# Bulk modulus and shear modulus of crystals of three elements

The table lists the bulk modulus and shear modulus of 8 crystals of three elements, all calculated with PET-OMAD-S in UPET.

| crystal | structure | bulk modulus (GPa) | shear modulus (GPa) |
|---|---|---|---|
| Pb4IBr7 | Cm | 16.4 | 5.69 |
| Cd4TeS3 | Cm | 53.0 | 15.50 |
| GaIn3As4 | P-43m | 55.7 | 26.94 |
| AlInS3 | Cm | 65.9 | 28.56 |
| Sc4SbP3 | Pm-3m | 93.7 | 51.24 |
| Si4GeC | C222_1 | 111.3 | 71.98 |
| ZrTiGe2 | P4/mmm | 114.4 | 44.49 |
| AlCu6Ge | Pmm2 | 132.1 | 50.43 |

The table shows a tendency for the shear modulus to increase along with the bulk modulus. Compare ZrTiGe2 with Sc4SbP3: the bulk modulus of ZrTiGe2, 114.4 GPa, exceeds that of Sc4SbP3, 93.7 GPa, yet the shear modulus of ZrTiGe2, 44.49 GPa, is lower than the 51.24 GPa of Sc4SbP3.

The bulk modulus ranges from 16.4 GPa for Pb4IBr7 to 132.1 GPa for AlCu6Ge. The 3 crystals that contain germanium have a mean bulk modulus of 119.3 GPa, the others one of 56.9 GPa.